## Crystals that contain zirconium: net spin moment per atom, volume per atom and formation energy

VASP calculations at the PBE level gave the net spin moment per atom, volume per atom and formation energy of the 7 crystals that contain zirconium listed here. Mean atomic mass comes from the formula, not from the calculations.

```
crystal     structure  net moment per atom (μB)  volume per atom (Å³)  formation energy (eV/atom)  mean atomic mass (u)
Zr3Fe2Sb3P   P6_3/mcm                      0.00                 19.30                      -0.446                  86.8
ZrTaV2Co2        Amm2                      0.00                 14.47                      -0.222                  82.0
Zr2CoGe4         Cmcm                      0.00                 17.21                      -0.577                  76.0
Zr2VZn3          R-3m                      0.10                 17.01                      -0.166                  71.6
Zr2GaFe3     P6_3/mmc                      0.60                 14.87                      -0.395                  70.0
Zr3Mn2Si3        Amm2                      0.35                 17.54                      -0.400                  58.5
ZrCrO2            P-6                      0.58                 11.66                      -1.821                  43.8
```

Net spin moment per atom and mean atomic mass mostly move in opposite directions here. One exception: Zr2GaFe3 has a larger net spin moment per atom than Zr3Mn2Si3 (0.60 μB against 0.35 μB), while its mean atomic mass is higher (70.0 u against 58.5 u).